Calculations with PBEsol in the unnamed plane-wave code were carried out for 12 films that contain gallium, and the resulting surface energy and band gap are tabulated below.

| crystal | crystal structure | film | surface energy (J/m²) | band gap (eV) |
|---|---|---|---|---|
| Al2GaSb3(11-20) | P3m1 | 6.5 Å | 0.63 | 0.0 |
| AlGaNi4Re2(100) | C2/m | 10.6 Å | 2.53 | 0.0 |
| CaGa2(10-10) | P6_3/mmc | 7.7 Å | 1.46 | 0.0 |
| Ga2CO(11-20) | R3m | 4.9 Å | 1.39 | 0.0 |
| GaNiPdAs(100) | Pmn2_1 | 5.2 Å | 1.37 | 0.0 |
| Lu2AlGaB8(010) | Amm2 | 13.8 Å | 2.97 | 0.0 |
| AlGaIn2Sb4(11-20) | P3m1 | 11.2 Å | 0.40 | 0.9 |
| AlGaInAs3(10-10) | P6_3mc | 7.1 Å | 0.54 | 0.9 |
| AlGa3P2N2(010) | Cm | 8.8 Å | 0.88 | 1.3 |
| AlGa2BAs4(11-20) | P3m1 | 3.8 Å | 0.46 | 1.4 |
| Al3GaO6(11-20) | R-3 | 7.3 Å | 1.61 | 3.2 |
| Li3Al2GaO6(010) | C2/m | 12.8 Å | 2.09 | 3.5 |

When the band gap is compared with the surface energy, no consistent pattern is found for these crystals. Of the crystals listed, Lu2AlGaB8(010) has the highest surface energy (2.97 J/m²), while AlGaIn2Sb4(11-20) has the lowest surface energy (0.40 J/m²). The table may be divided into the 3 crystals that contain arsenic and the others. The mean surface energy is 0.79 J/m² in the first group and 1.55 J/m² in the second.